Computed change in volume per atom and distance to the site's neighbours of selected point defects in crystals that contain tin

The table below lists the change in volume per atom and distance to the site's neighbours of 20 point defects in crystals that contain tin, as calculated with PET-OMAD-S in UPET 0.3.1.

<table>
<tr><th>crystal</th><th>crystal structure</th><th>defect</th><th>change in volume (%)</th><th>mean distance to neighbours (Å)</th></tr>
<tr><td>Si3Ge3Sn2</td><td>Cm</td><td>Sb-doped, cell of 32 atoms</td><td>1.8</td><td>2.7157</td></tr>
<tr><td>Si3Ge3Sn2C2</td><td>Cm</td><td>B-doped, cell of 30 atoms</td><td>0.6</td><td>1.9676</td></tr>
<tr><td>SnPb3O6</td><td>R-3</td><td>Bi-doped, cell of 40 atoms</td><td>2.1</td><td>2.1451</td></tr>
<tr><td>SiSn2Pb</td><td>Pmm2</td><td>25% In</td><td>-1.7</td><td>2.6966</td></tr>
<tr><td>Si3Ge4Sn</td><td>Cm</td><td>12.5% C</td><td>-7.7</td><td>2.0740</td></tr>
<tr><td>Si4GeSn3</td><td>P-43m</td><td>Sb-doped, cell of 32 atoms</td><td>1.7</td><td>2.6347</td></tr>
<tr><td>Li4InAgSn2</td><td>R-3m</td><td>Hg-doped, cell of 32 atoms</td><td>1.2</td><td>2.8388</td></tr>
<tr><td>Si5Ge3SnC3</td><td>Pm</td><td>10% Al</td><td>0.2</td><td>2.0191</td></tr>
<tr><td>Si2Ge2SnC</td><td>P3m1</td><td>N-doped, cell of 24 atoms</td><td>0.4</td><td>1.8175</td></tr>
<tr><td>SnSe</td><td>rock salt</td><td>6.25% Bi</td><td>0.4</td><td>2.9642</td></tr>
<tr><td>ZnSnTeSe</td><td>R3m</td><td>Ga-doped, cell of 28 atoms</td><td>-1.5</td><td>2.9230</td></tr>
<tr><td>Si3Ge6Sn</td><td>R3m</td><td>Bi-doped, cell of 30 atoms</td><td>2.7</td><td>2.7211</td></tr>
<tr><td>GaCu6Sn</td><td>P-6m2</td><td>Hg-doped, cell of 48 atoms</td><td>0.9</td><td>2.7254</td></tr>
<tr><td>Si2GeSnC2</td><td>P3m1</td><td>B-doped, cell of 36 atoms</td><td>0.9</td><td>2.0771</td></tr>
<tr><td>GeSn</td><td>wurtzite</td><td>As-doped, cell of 36 atoms</td><td>0.4</td><td>2.6992</td></tr>
<tr><td>Si2GeSn</td><td>R3m</td><td>Ga-doped, cell of 28 atoms</td><td>-1.7</td><td>2.3967</td></tr>
<tr><td>SnSb2Te2Se2</td><td>R-3m</td><td>Ge-doped, cell of 28 atoms</td><td>-1.2</td><td>2.8105</td></tr>
<tr><td>Cu2ZnSnSe4</td><td>I-4</td><td>B-doped, cell of 32 atoms</td><td>-4.8</td><td>2.1146</td></tr>
<tr><td>Si7SnC8</td><td>F-43m</td><td>Al-doped, cell of 32 atoms</td><td>0.9</td><td>2.0150</td></tr>
<tr><td>Si11Sn</td><td>Cm</td><td>9.09% Ga</td><td>1.2</td><td>2.4096</td></tr>
</table>

The distance to the site's neighbours ranges from 1.8175 Å for N-doped Si2Ge2SnC to 2.9642 Å for SnSe with 6.25% Bi. Comparing the distance to the site's neighbours with the change in volume per atom across the table reveals no evident trend. Separating the 5 crystals that contain carbon from the others gives mean distance to the site's neighbours values of 1.9793 Å and 2.5913 Å respectively.